None of the numbers below were measured. The volumes per atom of these 14 crystals of space group Cmmm were calculated with r2SCAN in VASP. One property here is not a result of the calculations at all: the mean atomic mass follows from the formula alone.

```
crystal      mean atomic mass (u)  volume per atom (Å³)
HfTi2Pb3Se9                107.10                 26.86
ZrHfSe4                     97.60                 26.28
AlWSe4                      87.78                 22.46
YbPdPt4                    176.63                 17.86
YbPd4Pt                    132.30                 17.66
Tl6SiGeF14                  72.41                 16.74
NbReW                      154.32                 16.12
TaAl2                       78.30                 15.91
GaMo3                       89.39                 15.51
FeW                        119.84                 13.74
Ca3CdO4                     37.08                 13.67
Ca3ZnO4                     31.20                 12.82
Fe4Co3Ni                    57.36                 11.43
Ti3CN2                      30.60                  9.72
```

Of all the crystals here, HfTi2Pb3Se9 has the largest volume per atom (26.86 Å³) and Ti3CN2 the smallest (9.72 Å³). The volume per atom generally follows the mean atomic mass. Crystals with a higher mean atomic mass mostly show a larger volume per atom, even if not all of them do. The trend does not hold for NbReW and ZrHfSe4. With 154.32 u against 97.60 u, NbReW is the one whose mean atomic mass is higher, but its volume per atom is smaller (16.12 Å³ against 26.28 Å³). A similar mean atomic mass does not guarantee a similar volume per atom. AlWSe4 and GaMo3 are close in mean atomic mass (87.78 u and 89.39 u) yet differ clearly in volume per atom (22.46 Å³ and 15.51 Å³).